## Survey of density and maximum zone-centre phonon frequency without LO shift across crystals that contain hafnium

The table below lists the density and maximum zone-centre phonon frequency without LO shift of 10 crystals that contain hafnium, calculated with PBE in the unnamed code.

```
crystal,structure,density (g/cm³),"max. phonon at Γ, no LO shift (cm⁻¹)"
HfSi,Cmmm,9.679,309.41
HfTa2,cubic Laves,14.878,226.84
HfW3O8,P2/m,10.102,728.70
Hf2Cd,I4/mmm,11.811,142.06
HfSn3O8,C2/m,7.238,721.23
HfTi2MoSi4,Pmmm,6.522,367.53
Zr3HfO8,C2/m,6.168,752.41
HfCr2,cubic Laves,10.520,344.27
Zr2HfTiO8,Immm,5.986,762.92
HfTiMo2C4,C2/m,8.938,711.63
```

The highest density in the table belongs to HfTa2, with 14.878 g/cm³. At the other end of the range lies Zr2HfTiO8, with 5.986 g/cm³. For most pairs of crystals in the table, the one with the higher maximum zone-centre phonon frequency without LO shift has the lower density.

One departure from the trend concerns HfW3O8 and HfTi2MoSi4. With 728.70 cm⁻¹ against 367.53 cm⁻¹, HfW3O8 has the higher maximum zone-centre phonon frequency without LO shift, but its density (10.102 g/cm³) is higher than that of HfTi2MoSi4 (6.522 g/cm³). Averaged over the 4 crystals that contain oxygen, the density is 7.373 g/cm³. The remaining crystals average 10.391 g/cm³.